Band gaps for a set of crystals that contain sodium

Here we list band gaps for 15 crystals that contain sodium. The calculations used PBEsol and were run in FLEUR. The crystal structures were relaxed with PBE before these calculations. Note on mean atomic mass: it is derived from the formula alone.

| crystal | mean atomic mass (u) | band gap (eV) |
|---|---|---|
| Na2In3Pb3 (Pmmm) | 126.50 | 0.000 |
| Na2Zn (I4/mcm) | 37.12 | 0.000 |
| NaMgSb (P4/nmm) | 56.35 | 1.028 |
| Na3NbSe4 (I-43m) | 59.72 | 1.248 |
| NaCuAs (P6_3/mmc) | 53.82 | 0.000 |
| Na2TaNbO6 (R3) | 41.58 | 4.240 |
| NaScNb2O6 (P4/mmm) | 34.98 | 0.000 |
| NaLi2Rh3O6 (C2/m) | 36.80 | 1.175 |
| Na2F (CdI2 type) | 21.66 | 0.000 |
| NaYO2 (R-3m) | 35.97 | 4.147 |
| Na6BiAs (P-6m2) | 52.73 | 0.000 |
| Cs2NaGaF6 (Fm-3m) | 47.25 | 5.632 |
| Na2SbH2Cl (Pm) | 34.20 | 0.524 |
| NaYSe2 (R-3m) | 67.46 | 1.797 |
| Na4AsBr (I4/mmm) | 41.13 | 0.000 |

The 3 crystals that contain arsenic have a mean band gap of 0.000 eV. The others have a mean of 1.649 eV. In this table, the band gap says little about the mean atomic mass.

PBEsol usually gives band gaps that are smaller than measured values.